Using PySCF with revPBE, we calculated the net spin moments per atom of 8 crystals that contain gadolinium. The table summarizes the values. The crystal structures had been relaxed with PBEsol before these calculations were run. The mean atomic mass in the table is not a result of the calculations. It follows directly from the formula.

```
crystal            net moment per atom (μB)  mean atomic mass (u)
GdSb (rock salt)                       0.00                   140
LaGdRu4Si4 (Cmmm)                      0.72                    81
GdRh3B (Pm-3m)                         1.36                    95
GdPd3B (Pm-3m)                         1.45                    97
GdAg3B (Pm-3m)                         1.51                    98
GdNi3B (Pm-3m)                         1.52                    69
GdCl3 (P6_3/m)                         1.75                    66
Gd2AuSn4 (P-4m2)                       2.04                   141
```

No consistent pattern links the mean atomic mass to the net spin moment per atom here. The largest net spin moment per atom in the table belongs to Gd2AuSn4 (2.04 μB), and the smallest belongs to GdSb (0.00 μB).